The unnamed code was used to calculate net spin moment per atom and band gap at the HSEsol level for 7 crystals that contain aluminium, and the table reports the values obtained. Structures used in these calculations had been relaxed with PBE.

| crystal | structure | net moment per atom (μB) | band gap (eV) |
|---|---|---|---|
| Gd2AlGaO6 | R-3 | 1.4 | 6.27 |
| Cr2AlO4 | I4_1/amd | 0.0 | 0.00 |
| VCr2AlO6 | R3 | 0.8 | 3.09 |
| La2AlFeO6 | R-3 | 0.5 | 3.64 |
| AlNi2O4 | I4_1/amd | 0.0 | 0.00 |
| AlFe6AsN2 | I-42m | 0.6 | 0.00 |
| Mn2AlO4 | I4_1/amd | 0.1 | 0.00 |

On the whole, band gap follows net spin moment per atom. Entries with a larger net spin moment per atom mostly show a larger band gap. The tendency does not hold for VCr2AlO6 compared with La2AlFeO6. Although the net spin moment per atom of VCr2AlO6 is larger (0.8 μB against 0.5 μB), its band gap, 3.09 eV, is smaller than the 3.64 eV of La2AlFeO6.